For 10 hydrogen interstitials, the maximum shift of a host atom and maximum gap near the Fermi level given below were calculated at the PBEsol level using the unnamed plane-wave code.

```
crystal    crystal structure                                                                     defect  max. shift of a host atom (Å)  max. gap near the Fermi level (eV)
AlP              zinc blende                                           H interstitial, cell of 55 atoms                            0.7                                1.41
Al4In3As7                R3m                                           H interstitial, cell of 43 atoms                            0.6                                0.66
GaAlN2                    Cm  H interstitial, −1% biaxial strain in the (11-20) plane, cell of 33 atoms                            0.5                                2.22
GeSiC2                  P3m1                                           H interstitial, cell of 37 atoms                            0.4                                1.76
ThTi2O6                 C2/c                                           H interstitial, cell of 37 atoms                            0.3                                3.10
Si2GeSnO8               Imm2                                           H interstitial, cell of 37 atoms                            0.3                                2.47
GaInO3                   R32                                           H interstitial, cell of 41 atoms                            0.2                                1.55
Sc2AlGaO6                 Cm                                           H interstitial, cell of 31 atoms                            0.2                                3.03
SrHfO3                  Pnma                                           H interstitial, cell of 41 atoms                            0.1                                4.25
CaF2                fluorite                                           H interstitial, cell of 25 atoms                            0.0                                2.88
```

A larger maximum shift of a host atom is, for the most part, accompanied by a smaller maximum gap near the Fermi level. The tendency does not hold for the H interstitial in GaAlN2 compared with the H interstitial in GaInO3. Although the maximum shift of a host atom of the H interstitial in GaAlN2 is larger, 0.5 Å as opposed to 0.2 Å, its maximum gap near the Fermi level of 2.22 eV is larger than the 1.55 eV of the H interstitial in GaInO3. For the 4 crystals that contain aluminium, the maximum shift of a host atom averages 0.5 Å. The remaining crystals average 0.2 Å. Of all entries, the maximum shift of a host atom is largest for the H interstitial in AlP, at 0.7 Å, and smallest for the H interstitial in CaF2, at 0.0 Å.